The 18 antimony vacancies in the table are listed with their outward shift of the neighbours and maximum shift of a host atom. These were obtained from calculations with PBE in VASP.

| crystal | crystal structure | defect | mean outward shift of neighbours (Å) | max. shift of a host atom (Å) |
|---|---|---|---|---|
| LaSb | rock salt | Sb vacancy, cell of 31 atoms | 0.08 | 0.079 |
| InPt6Sb | P4/mmm | Sb vacancy, cell of 31 atoms | −0.07 | 0.095 |
| AlSb | zinc blende | Sb vacancy, cell of 31 atoms | −0.31 | 0.306 |
| GeSb4Te4 | P-3m1 | Sb vacancy (3-fold site), cell of 35 atoms | −0.03 | 0.325 |
| Al3Ga2Sb4As | R3m | Sb vacancy (site 2 of 4), cell of 29 atoms | −0.35 | 0.380 |
| AlGaIn2Sb4 | R3m | Sb vacancy (next to 1 Ga and 3 In), cell of 31 atoms | −0.14 | 0.451 |
| SrCu2Sb2 | P4/nmm | Sb vacancy (5-fold site), cell of 29 atoms | −0.34 | 0.465 |
| GaIn3Sb2As2 | P-4m2 | Sb vacancy, cell of 31 atoms | −0.14 | 0.539 |
| BiSb3Te6 | Cm | Sb vacancy (site 2 of 3), cell of 29 atoms | 0.07 | 0.593 |
| Al3Ga2Sb5 | R3m | Sb vacancy (site 1 of 5), cell of 29 atoms | −0.17 | 0.663 |
| GaIn3Sb3P | Pmm2 | Sb vacancy (site 2 of 3), cell of 31 atoms | −0.19 | 0.716 |
| Ga3In2Sb5 | R3m | Sb vacancy (site 5 of 5), cell of 29 atoms | −0.30 | 0.755 |
| B2SbAs | P-4m2 | Sb vacancy, cell of 31 atoms | −0.19 | 0.766 |
| AlGa4Sb4P | Cm | Sb vacancy (site 3 of 4), cell of 29 atoms | −0.16 | 0.774 |
| AlGa5Sb6 | P3m1 | Sb vacancy (site 4 of 6), cell of 35 atoms | −0.10 | 0.931 |
| CsSb2S4 | P-1 | Sb vacancy (site 2 of 2), cell of 27 atoms | 0.34 | 1.414 |
| Sb2AsNF | C2/m | Sb vacancy (next to 3 N), cell of 29 atoms | 0.62 | 1.812 |
| AlB4Sb5 | Imm2 | Sb vacancy (next to 3 B), cell of 29 atoms | −0.10 | 2.812 |

Between the maximum shift of a host atom and the outward shift of the neighbours there is no clear relation in this data. The maximum shift of a host atom ranges from 0.079 Å for the Sb vacancy in LaSb to 2.812 Å for the Sb vacancy in AlB4Sb5.